### Density of states near the Fermi level, formation energy and mean nearest-neighbour distance of crystals that contain ruthenium

The table lists density of states near the Fermi level, formation energy and mean nearest-neighbour distance for 11 crystals that contain ruthenium. All values were calculated with PBEsol in VASP.

| crystal | DOS within 0.2 eV of the Fermi level (states/eV per atom) | formation energy (eV/atom) | mean nearest-neighbour distance (Å) |
|---|---|---|---|
| Ca2RuPbO6 (P4/mmm) | 0.328 | −1.6090 | 2.1311 |
| HfNiRu2Si4 (Pm) | 0.331 | −0.5217 | 2.3523 |
| Sr2FeRuO6 (P4/mmm) | 0.453 | −2.0140 | 2.0803 |
| IrRu7 (P-6m2) | 0.754 | −0.0191 | 2.6293 |
| CoIrRu2 (P-6m2) | 0.953 | 0.0678 | 2.5538 |
| V2CoRuSi2 (R-3m) | 0.971 | −0.1418 | 2.3829 |
| Ru2WMo (P4/mmm) | 1.014 | 0.0628 | 2.7227 |
| Ru3Si2 (P-3m1) | 1.034 | −0.3461 | 2.4188 |
| Co3Ru2W (P3m1) | 1.155 | 0.1963 | 2.4998 |
| NbCo3Ru2 (P3m1) | 1.159 | 0.1883 | 2.4985 |
| GaRu3 (Cu3Au type) | 1.468 | 0.1646 | 2.6776 |

As a rule, where the formation energy is higher, the mean nearest-neighbour distance is larger too. Against the trend, Co3Ru2W has a higher formation energy than Ru2WMo, 0.1963 eV/atom against 0.0628 eV/atom, and a mean nearest-neighbour distance that is smaller, 2.4998 Å against 2.7227 Å. Of all entries, Ru2WMo shows the largest mean nearest-neighbour distance (2.7227 Å) and Sr2FeRuO6 the smallest (2.0803 Å).

Whether every one of these crystals can be made is not shown by such calculations. Some are known only on paper.